# Mean nearest-neighbour distance, formation energy and elastic constant C11 computed for a set of crystals of space group P4/nmm

We calculated mean nearest-neighbour distance, formation energy and elastic constant C11 for 13 crystals of space group P4/nmm. All values come from PET-OMat-S calculations carried out in UPET.

| crystal | mean nearest-neighbour distance (Å) | formation energy (eV/atom) | C11 (GPa) |
|---|---|---|---|
| TaAlN | 2.35 | -0.6076 | 349.2 |
| CoRuAs | 2.36 | -0.0709 | 284.3 |
| TiCuMo | 2.64 | -0.1650 | 262.4 |
| CoNiPd4 | 2.61 | -0.0042 | 258.6 |
| TaRh | 2.63 | -0.4213 | 256.3 |
| ThAs2 | 2.95 | -1.0376 | 155.1 |
| ZrCuPb2 | 2.91 | -0.0253 | 117.3 |
| ThSb2 | 3.19 | -0.7730 | 116.7 |
| ThBi2 | 3.28 | -0.4968 | 96.6 |
| ThBiTe | 3.26 | -0.8963 | 96.0 |
| CaMnPb | 3.02 | -0.1137 | 73.7 |
| ScHfAl | 2.95 | -0.1896 | 72.2 |
| CsLiBrCl | 2.72 | -1.9110 | 22.3 |

There is a general tendency for a larger mean nearest-neighbour distance to go with a lower elastic constant C11. The comparison of ThSb2 with CsLiBrCl runs against the tendency: the mean nearest-neighbour distance of ThSb2 is larger (3.19 Å against 2.72 Å), whereas its elastic constant C11 is higher (116.7 GPa against 22.3 GPa). Within the series ThAs2 155.1 GPa, ThSb2 116.7 GPa, ThBi2 96.6 GPa, where one element is replaced by the next one down its group, the elastic constant C11 decreases every time.